We calculated the electron affinity and ionisation energy of 10 films that contain indium with LDA as implemented in GPAW, and the values are collected in the table. The geometries used here were taken from earlier relaxations with r2SCAN.

```
crystal            crystal structure    film  electron affinity (eV)  ionisation energy (eV)
InSb(110)                zinc blende  13.9 Å                     4.1                   4.586
Ga3In3Sb2As4(010)                 Cm   6.4 Å                     4.6                   4.748
AlIn2Sb3(010)                   Imm2  20.3 Å                     4.3                   4.777
Li2InSbSe4(100)                I-4m2  11.1 Å                     4.9                   4.913
InTlTe2(101)                  I4/mcm  10.9 Å                     4.3                   5.091
GaIn2AsP2(010)                  Imm2  18.4 Å                     4.5                   5.141
InBiS2(010)                   P2_1/m  11.1 Å                     4.9                   5.247
CuInS2(110)                    I-42d   7.8 Å                     4.7                   5.376
InCl(100)                       Cmcm   8.6 Å                     3.8                   5.494
Ga4InP5(010)                      Cm   3.9 Å                     3.9                   5.768
```

A comparison of the electron affinity with the ionisation energy revealed no systematic connection for these crystals. The 4 crystals that contain antimony had a mean ionisation energy of 4.756 eV, compared with 5.353 eV for the remainder.